**Crystals of three elements compared by band gap and density**

We calculated the band gap and density of 16 crystals of three elements with PBE+D3(BJ), using CP2K, and collected the results in the table below.

| crystal | band gap (eV) | density (g/cm³) |
|---|---|---|
| Si3Ge5Sn4 (Cm) | 0.000 | 4.89 |
| AlGa2P3 (I-4m2) | 1.685 | 3.53 |
| BaNa2S2 (P-3m1) | 2.906 | 3.06 |
| Ca5Ge3H (I4/mcm) | 0.000 | 3.25 |
| Ga2InAs3 (P6_3mc) | 0.000 | 5.30 |
| Cu2GeSe3 (Cc) | 0.000 | 5.57 |
| In4Sb3N (P3m1) | 0.000 | 5.76 |
| CsAs4F13 (I-4) | 5.218 | 3.66 |
| Mg4SO3 (Pm-3m) | 3.688 | 3.12 |
| Na2IBr (P4/mmm) | 3.942 | 3.58 |
| GeSn4C3 (Amm2) | 0.000 | 6.25 |
| K2ClF (P4/mmm) | 5.104 | 2.10 |
| Cs3CuO (P6_3/mmc) | 1.265 | 4.08 |
| InCu7O4 (P2/m) | 0.000 | 6.09 |
| AgAu2Sn (F-43m) | 0.000 | 13.62 |
| Ca2PF (P-3m1) | 0.437 | 2.44 |

- Of all the crystals listed, AgAu2Sn has the highest density at 13.62 g/cm³, while K2ClF has the lowest at 2.10 g/cm³.
- As a rule of thumb for this table, the higher the density, the smaller the band gap, although the trend is not strict.
- One exception is CsAs4F13 compared with Ca2PF: CsAs4F13 has the higher density of the two (3.66 g/cm³ against 2.44 g/cm³), yet its band gap is larger (5.218 eV against 0.437 eV).
- On average, the density is 8.25 g/cm³ for the 3 crystals that contain tin and 3.96 g/cm³ for all others.